This table holds Fermi velocity and net spin moment per atom of 9 crystals of the CsCl type. Each value is an r2SCAN result from GPAW. The crystal structures were relaxed beforehand with PBE.

```json
[
  {"crystal": "MnZn", "mean Fermi velocity (×10⁵ m/s)": 4.68, "net moment per atom (μB)": 1.779},
  {"crystal": "TiCo", "mean Fermi velocity (×10⁵ m/s)": 4.21, "net moment per atom (μB)": 0.437},
  {"crystal": "TiCu", "mean Fermi velocity (×10⁵ m/s)": 3.79, "net moment per atom (μB)": 0.497},
  {"crystal": "FePt", "mean Fermi velocity (×10⁵ m/s)": 3.72, "net moment per atom (μB)": 1.831},
  {"crystal": "HfV", "mean Fermi velocity (×10⁵ m/s)": 4.11, "net moment per atom (μB)": 1.454},
  {"crystal": "FeRh", "mean Fermi velocity (×10⁵ m/s)": 3.23, "net moment per atom (μB)": 2.202},
  {"crystal": "HfCo", "mean Fermi velocity (×10⁵ m/s)": 5.67, "net moment per atom (μB)": 0.487},
  {"crystal": "FeNi", "mean Fermi velocity (×10⁵ m/s)": 3.16, "net moment per atom (μB)": 1.896},
  {"crystal": "ZrCo", "mean Fermi velocity (×10⁵ m/s)": 5.38, "net moment per atom (μB)": 0.497}
]
```

Of all entries, HfCo shows the highest Fermi velocity (5.67 ×10⁵ m/s) and FeNi the lowest (3.16 ×10⁵ m/s). Net spin moment per atom and Fermi velocity tend to move in opposite directions. A larger net spin moment per atom usually comes with a lower Fermi velocity. The tendency does not always hold. For MnZn, the net spin moment per atom is larger than for TiCu (1.779 μB against 0.497 μB), and still its Fermi velocity is higher (4.68 ×10⁵ m/s against 3.79 ×10⁵ m/s). Down the group the Fermi velocity climbs without a break: TiCo 4.21 ×10⁵ m/s, ZrCo 5.38 ×10⁵ m/s, HfCo 5.67 ×10⁵ m/s.